Calculations with r2SCAN in the unnamed plane-wave code provided the volume per atom, minimum direct gap, refractive index and minimum optical phonon frequency of the 14 crystals of space group P-4m2 listed here.

| crystal | volume per atom (Å³) | minimum direct gap (eV) | long-wavelength refractive index | min. optical phonon at Γ (cm⁻¹) |
|---|---|---|---|---|
| Sr2CdSe2F2 | 22.29 | 2.446 | 2.11 | 61.02 |
| Ba2CdSe2F2 | 25.12 | 2.390 | 2.12 | 60.75 |
| Ca2CdSe2F2 | 19.96 | 2.537 | 2.16 | 60.63 |
| ZrHfO4 | 11.20 | 4.930 | 2.21 | 77.23 |
| CdZnS2 | 22.31 | 1.927 | 2.35 | 70.12 |
| InAlN2 | 12.78 | 1.537 | 2.38 | 210.09 |
| Zn2SeS | 21.11 | 2.166 | 2.43 | 81.68 |
| LiAl3As2Se2 | 22.97 | 2.263 | 2.47 | 67.23 |
| Al3AgAs2Se2 | 23.80 | 1.655 | 2.66 | 37.57 |
| Sc3AgAs2Se2 | 27.89 | 1.662 | 2.66 | 25.89 |
| Al3CuAs2Se2 | 22.24 | 1.392 | 2.75 | 61.14 |
| Al2Ga2As3P | 22.20 | 1.609 | 3.06 | 76.47 |
| ZrTiCo2P2 | 14.27 | 1.625 | 4.11 | 165.35 |
| ZrTiCo2As2 | 15.37 | 1.490 | 4.18 | 141.53 |

The highest minimum optical phonon frequency belongs to InAlN2 (210.09 cm⁻¹). The lowest belongs to Sc3AgAs2Se2 (25.89 cm⁻¹). As a tendency, the minimum optical phonon frequency is lower for the crystals with a larger volume per atom. CdZnS2 does not follow this tendency: its volume per atom is larger than that of Ca2CdSe2F2 (22.31 Å³ compared with 19.96 Å³), yet its minimum optical phonon frequency is higher (70.12 cm⁻¹ compared with 60.63 cm⁻¹). The mean minimum optical phonon frequency is 56.99 cm⁻¹ for the 8 crystals that contain selenium and 123.47 cm⁻¹ for all others.